The distance to the site's neighbours, substitution energy and change in volume per atom of 8 antimony-doped crystals that contain silicon in this table come from r2SCAN calculations in the unnamed code.

| crystal | crystal structure | defect | mean distance to neighbours (Å) | substitution energy (eV) | change in volume (%) |
|---|---|---|---|---|---|
| Si3Ge2 | C2/m | Sb-doped, cell of 40 atoms | 2.6076 | 1.0 | 0.93 |
| AlCo2Si2 | P-3m1 | Sb-doped, cell of 45 atoms | 2.6585 | 1.7 | 1.78 |
| ZrTi3Si8 | Amm2 | Sb-doped, cell of 36 atoms | 2.7160 | 1.4 | 2.09 |
| Co3PdSi3Ge | R3 | Sb-doped, cell of 32 atoms | 2.7136 | 1.5 | 2.12 |
| TiSi | Pnma | Sb-doped, cell of 32 atoms | 2.7784 | 5.3 | 2.81 |
| MgSiO3 | C2/c | Sb-doped, cell of 60 atoms | 1.9746 | 6.9 | 2.83 |
| Hf3SiO8 | Immm | Sb-doped, cell of 48 atoms | 2.0909 | 4.2 | 2.88 |
| MnSiN2 | Pna2_1 | Sb-doped, cell of 32 atoms | 2.0731 | 6.3 | 3.75 |

Of all crystals here, Sb-doped MgSiO3 has the highest substitution energy and Sb-doped Si3Ge2 the lowest. A larger change in volume per atom is mostly found in crystals whose substitution energy is higher. An exception: Sb-doped AlCo2Si2 has a higher substitution energy than Sb-doped ZrTi3Si8 (1.7 eV against 1.4 eV), while its change in volume per atom is smaller (1.78 % against 2.09 %).

Energies are given for neutral defects, taking the pure elements as the source and sink of atoms.